**Table of bulk modulus, Young's modulus and mean nearest-neighbour distance for crystals of three elements**

Using SevenNet with SevenNet-0, bulk modulus, Young's modulus and mean nearest-neighbour distance were computed for 17 crystals of three elements, and these values make up the table below.

```
crystal    structure  bulk modulus (GPa)  Young's modulus (GPa)  mean nearest-neighbour distance (Å)
Ga6P5N          C222                71.6                   79.2                                 2.26
NbGaO4          P2/c               176.9                  171.0                                 1.94
NaAlTe2         P3m1                17.8                   12.2                                 2.69
TiSi3Ge4       P-43m                79.4                   33.8                                 2.45
NiCu2Ag       P4/mmm               136.1                   93.0                                 2.64
GaBP2            R3m               100.8                  101.7                                 2.06
CaTa2O6        Fm-3m               203.4                  267.4                                 2.08
YGaPb          P-62m                55.2                   18.1                                 2.98
Si6GeC7          R3m               201.1                  296.2                                 1.90
Ag4B3C         P-6m2               111.4                   55.7                                 2.01
ZrHf3N4        P-6m2               266.5                  284.5                                 2.27
Al3Sb2As        P3m1                53.3                   54.9                                 2.57
Al2GeSe        I-42d                48.2                   46.2                                 2.48
Li2MgAg         Pmmm                29.7                   27.0                                 2.80
Mn3FeIr12      Im-3m               276.2                  196.1                                 2.68
TiAl2Cu       P4/mmm               120.8                  106.6                                 2.73
Sc4InN5         R-3m               175.4                  230.7                                 2.26
```

Young's modulus and bulk modulus tend to move together here, a higher Young's modulus mostly coming with a higher bulk modulus. Compare Si6GeC7 with Mn3FeIr12. With 296.2 GPa against 196.1 GPa, Si6GeC7 has the higher Young's modulus, and still its bulk modulus is lower: 201.1 GPa against 276.2 GPa. Al3Sb2As and TiSi3Ge4 do not follow the tendency either. Here Al3Sb2As has the higher Young's modulus, at 54.9 GPa against 33.8 GPa for TiSi3Ge4, while its bulk modulus is lower, with 53.3 GPa against 79.4 GPa.